This page lists the ionisation energy and band gap of 7 films with (110) faces. I calculated all values with rSCAN in VASP. Structure relaxation was done earlier with PBE, and I kept those structures here.

```json
[
  {"crystal": "C(110)", "crystal structure": "diamond", "film": "5.1 Å, H-capped", "ionisation energy (eV)": 3.62, "band gap (eV)": 2.75},
  {"crystal": "PbS(110)", "crystal structure": "rock salt", "film": "12.7 Å", "ionisation energy (eV)": 4.82, "band gap (eV)": 1.42},
  {"crystal": "MgTe(110)", "crystal structure": "zinc blende", "film": "11.5 Å", "ionisation energy (eV)": 6.14, "band gap (eV)": 2.85},
  {"crystal": "CdS(110)", "crystal structure": "zinc blende", "film": "4.2 Å", "ionisation energy (eV)": 6.33, "band gap (eV)": 2.43},
  {"crystal": "BeSiN2(110)", "crystal structure": "I-42d", "film": "8.6 Å", "ionisation energy (eV)": 6.51, "band gap (eV)": 3.15},
  {"crystal": "AgGaS2(110)", "crystal structure": "I-42d", "film": "4.1 Å", "ionisation energy (eV)": 6.63, "band gap (eV)": 2.76},
  {"crystal": "Na2BrF(110)", "crystal structure": "P4/mmm", "film": "8.4 Å", "ionisation energy (eV)": 6.94, "band gap (eV)": 5.16}
]
```

On the whole, band gap rises with ionisation energy in this table, with some exceptions. PbS(110) does not fit the trend. Compared with C(110), its ionisation energy is higher (4.82 eV against 3.62 eV), while its band gap is smaller (1.42 eV against 2.75 eV).